# Computed band gaps for crystals that contain sulfur

Calculated values of band gaps for 9 crystals that contain sulfur are collected in the table. The calculations used r2SCAN in VASP. The crystal structures were relaxed beforehand with another method, PBE. The mean atomic mass is not a result of the calculations but follows directly from the formula.

```
crystal,structure,band gap (eV),mean atomic mass (u)
CdZnS2,F-43m,1.788,60.48
TaCuAg2Te2S2,Cmm2,1.610,97.44
K2LaLuS4,C2/m,2.846,65.04
MgZn2Hg3S6,P3m1,0.681,79.10
MgBeS4,P2_1/c,2.400,26.93
Pd4SeS7,R3,0.000,60.76
TiS,NiAs type,0.000,39.96
BaSnSO2,P4/mmm,0.000,64.02
In2Ni3S2,R-3m,0.000,67.12
```

With a mean atomic mass of 65.04 u and 64.02 u, K2LaLuS4 and BaSnSO2 are close, but their band gap differs clearly, 2.846 eV against 0.000 eV. Comparing the mean atomic mass with the band gap row by row gives no clear pattern.